The table lists the elastic constant C12, Poisson's ratio, Young's modulus and lattice thermal conductivity at 300 K of 6 crystals with the half-Heusler structure. We calculate all values with PET-OMat-S+D3(BJ) in UPET.

| crystal | C12 (GPa) | Poisson's ratio | Young's modulus (GPa) | lattice thermal conductivity at 300 K (W/(m K)) |
|---|---|---|---|---|
| LiZnAs | 28.7 | 0.162 | 115.12 | 8.08 |
| LiZnP | 37.2 | 0.167 | 147.24 | 12.46 |
| TiCoAs | 117.0 | 0.278 | 232.19 | 31.79 |
| TaFeSb | 95.6 | 0.284 | 229.15 | 27.31 |
| TiCoBi | 76.8 | 0.291 | 169.62 | 31.94 |
| TiPdGe | 130.1 | 0.339 | 148.04 | 27.70 |

- Crystals with a higher lattice thermal conductivity at 300 K tend to have a higher Poisson's ratio as well.
- Compared with TaFeSb, TiCoAs goes against the trend. It has a higher lattice thermal conductivity at 300 K, 31.79 W/(m K) instead of 27.31 W/(m K), and still its Poisson's ratio of 0.278 is lower than the 0.284 of TaFeSb.
- At 31.94 W/(m K), the lattice thermal conductivity at 300 K of TiCoBi is the highest lattice thermal conductivity at 300 K in the table. The lowest lattice thermal conductivity at 300 K belongs to LiZnAs, with 8.08 W/(m K).